The following table gives calculated values for 12 crystals that contain magnesium. The bulk modulus, Debye temperature and maximum zone-centre phonon frequency without LO shift were computed with SevenNet-0, and all runs were performed with SevenNet.

```
crystal             bulk modulus (GPa)  elastic Debye temperature (K)  max. phonon at Γ, no LO shift (cm⁻¹)
MgZrAl2O6 (P4/mmm)               205.8                          750.7                                871.95
MgGeO3 (Cm)                       93.4                          481.9                                769.11
Mg3In2GeO8 (Cm)                  132.6                          473.1                                729.24
Mg3Zr2O7 (Cmc2_1)                135.6                          584.8                                704.09
Mg2ZnCdO4 (R-3m)                 153.7                          487.9                                546.37
MgCu3O4 (Cm)                     116.1                          275.8                                512.46
Mg2Ni3N (R-3m)                   152.5                          464.2                                422.66
MgZnCd2S4 (R3m)                   56.0                          260.7                                336.68
NaMgPt4 (P-6)                    137.2                          195.6                                263.37
MgMnSe2 (Fd-3m)                   62.6                          291.2                                237.54
Mg6CdSn (P4/mmm)                  38.9                          167.2                                203.51
MgPdTe4 (P2_1/c)                  42.0                          121.5                                188.70
```

In general, the higher the Debye temperature, the higher the bulk modulus, with some exceptions. One departure from the trend concerns MgGeO3 and NaMgPt4. With a Debye temperature of 481.9 K, MgGeO3 lies above NaMgPt4 at 195.6 K, but its bulk modulus, 93.4 GPa, is lower than that of NaMgPt4, 137.2 GPa. A similar departure is observed when Mg3Zr2O7 is compared with Mg2Ni3N. The Debye temperature is higher for Mg3Zr2O7 (584.8 K) than for Mg2Ni3N (464.2 K), whereas the bulk modulus of Mg3Zr2O7 (135.6 GPa) is lower than that of Mg2Ni3N (152.5 GPa). At the upper end of the range, MgZrAl2O6 reaches a bulk modulus of 205.8 GPa. At the lower end stands Mg6CdSn, with 38.9 GPa. These calculations leave open whether all of the crystals can actually be made, and some of them have so far existed only on paper.